### Point defects in crystals that contain nickel compared by distance to the site's neighbours, change in volume per atom and density of states near the Fermi level

The table below lists the distance to the site's neighbours, change in volume per atom and density of states near the Fermi level of 18 point defects in crystals that contain nickel. All values were calculated with PBEsol in the unnamed plane-wave code.

```
crystal     crystal structure                      defect  mean distance to neighbours (Å)  change in volume (%)  DOS within 0.4 eV of the Fermi level (states/eV per atom)
NaNiO2                   C2/m                     5.56% N                           1.8466                  −0.4                                                      0.319
Ni2B                   I4/mcm   C-doped, cell of 24 atoms                           2.1071                  −0.2                                                      0.647
NiB                      Cmcm  Co-doped, cell of 24 atoms                           2.1078                  −0.3                                                      0.319
ZrNi2Si2               I4/mmm                    5.56% Ga                           2.3258                   0.5                                                      0.616
LaNi2P2                I4/mmm                     5.56% S                           2.4619                   1.2                                                      0.521
FeNi                       C2                    16.7% Co                           2.4749                  −0.6                                                      1.016
CoNi3Si4                   Pm  Cu-doped, cell of 32 atoms                           2.4828                   0.5                                                      0.287
Fe5Ni4Pt               P4/mmm                      20% Mn                           2.5235                   1.1                                                      0.917
FeNi3              Cu3Au type  Mg-doped, cell of 32 atoms                           2.5345                   1.6                                                      0.871
VCo4Ni3Si4                 Pm                    12.5% Cu                           2.5547                   1.0                                                      0.788
FeCo3Ni3Pt              P-4m2  Mn-doped, cell of 32 atoms                           2.5597                   0.5                                                      1.111
CoNi3Si8                 Cmmm                    12.5% As                           2.5924                   3.7                                                      0.289
ZnFe2Ni3               P4/mmm                    16.7% Pt                           2.6379                   4.7                                                      0.712
NiPd2IrGe2             P4/nmm                      25% In                           2.6596                   4.1                                                      0.350
AlNi                CsCl type  Sc-doped, cell of 32 atoms                           2.6668                   3.8                                                      0.503
Al3NiCuPt                 R3m                    14.3% Pb                           2.7181                   2.0                                                      0.498
Ti3Al2Ni3                  Pm                    16.7% Cu                           2.7843                   1.2                                                      0.927
Al8NiCuMo2             P4/mmm  Sn-doped, cell of 24 atoms                           2.8794                   1.5                                                      0.201
```

Crystals with a larger change in volume per atom mostly have a larger distance to the site's neighbours as well, though this is a tendency and not a strict rule. ZnFe2Ni3 with 16.7% Pt and Sn-doped Al8NiCuMo2 go against this trend. ZnFe2Ni3 with 16.7% Pt has the larger change in volume per atom of the two (4.7 % against 1.5 %), yet its distance to the site's neighbours (2.6379 Å) is smaller than that of Sn-doped Al8NiCuMo2 (2.8794 Å). The change in volume per atom is largest for ZnFe2Ni3 with 16.7% Pt (4.7 %) and smallest for FeNi with 16.7% Co (−0.6 %).